The table lists the change in volume per atom and distance to the site's neighbours of 13 point defects in crystals that contain indium. All values were calculated with PBE+D3 in CP2K 2026.2.

| crystal | crystal structure | defect | change in volume (%) | mean distance to neighbours (Å) |
|---|---|---|---|---|
| GaIn2As3 | P3m1 | 5.56% Te | 2.1 | 2.897 |
| Al2In2Sb2AsP | Pmm2 | 25% Sn | 4.0 | 2.780 |
| In2AsP | C222 | Si-doped, +1% biaxial strain in the (110) plane, cell of 32 atoms | -0.5 | 2.583 |
| GaInSbAs | Pmm2 | 12.5% Cd, −1.5% biaxial strain in the (001) plane | 0.6 | 2.709 |
| GaInAs2 | R3m | 14.3% Zn, −1% biaxial strain in the (0001) plane | -0.9 | 2.445 |
| Cs2InAgCl6 | Fm-3m | 16.7% Se | 3.0 | 2.629 |
| AlInSbAs | R3m | P-doped, cell of 28 atoms | -0.8 | 2.532 |
| InAs | zinc blende | 12.5% Ge | 0.2 | 2.632 |
| GaIn2Sb3 | Imm2 | Sn-doped, cell of 30 atoms | 2.0 | 2.881 |
| InTe | R3m | P-doped, cell of 28 atoms | -2.8 | 2.557 |
| KNa3Al2In2 | P-4m2 | Tl-doped, cell of 32 atoms | 0.6 | 3.218 |
| InN | Cmc2_1 | O-doped, −2.25% biaxial strain in the (11-20) plane, cell of 32 atoms | 0.5 | 2.227 |
| AlGaIn2Sb4 | Cm | Ge-doped, cell of 32 atoms | 0.7 | 2.756 |

In most cases, a larger distance to the site's neighbours comes with a larger change in volume per atom. Tl-doped KNa3Al2In2 and Cs2InAgCl6 with 16.7% Se go against this trend. Tl-doped KNa3Al2In2 has the larger distance to the site's neighbours of the two, 3.218 Å against 2.629 Å. Yet its change in volume per atom is smaller: 0.6 % against 3.0 %.

Of all crystals here, Tl-doped KNa3Al2In2 has the largest distance to the site's neighbours, with 3.218 Å. At the other end is O-doped InN, with 2.227 Å. Cs2InAgCl6 with 16.7% Se and InAs with 12.5% Ge have nearly the same distance to the site's neighbours, 2.629 Å and 2.632 Å. Their change in volume per atom differs clearly: 3.0 % against 0.2 %.